# Calculated band gap, electron affinity and surface energy relative to the bulk and H2 for films that contain silicon

Values of band gap, electron affinity and surface energy relative to the bulk and H2 for 10 films that contain silicon follow. They were calculated with PBEsol in SIESTA 5.4.2.

```
crystal	crystal structure	film	band gap (eV)	electron affinity (eV)	surface energy against bulk and H2 (J/m²)
Si3Sn(100)	Pmma	5.9 Å, H-capped	1.21	3.5	0.093
Si3Ge2Sn(11-20)	P3m1	4.0 Å, H-capped	2.01	2.9	0.111
SiGeSn2(11-20)	R3m	4.2 Å, H-capped	1.71	3.2	0.128
Si3Ge(11-20)	R3m	5.8 Å, H-capped	1.42	3.3	0.128
SiGe2Sn(11-20)	R3m	4.1 Å, H-capped	1.96	2.9	0.171
SiGe3(11-20)	P3m1	4.0 Å, H-capped	2.75	2.6	0.181
SiSn(100)	Pmm2	6.3 Å, H-capped	1.40	3.2	0.181
Si2Ge3Sn(100)	I-4m2	8.1 Å, H-capped	0.90	3.4	0.182
Si3GeSn2(100)	Imm2	4.1 Å, H-capped	1.45	3.3	0.185
Si4Ge(100)	C2/m	11.3 Å, H-capped	1.06	3.7	0.206
```

The electron affinity is largest for Si4Ge(100) (3.7 eV) and smallest for SiGe3(11-20) (2.6 eV). On the whole, the electron affinity is smaller where the band gap is larger. The trend does not hold for Si3GeSn2(100) and SiSn(100). Si3GeSn2(100) has the larger band gap, 1.45 eV against 1.40 eV, but its electron affinity is larger, 3.3 eV against 3.2 eV.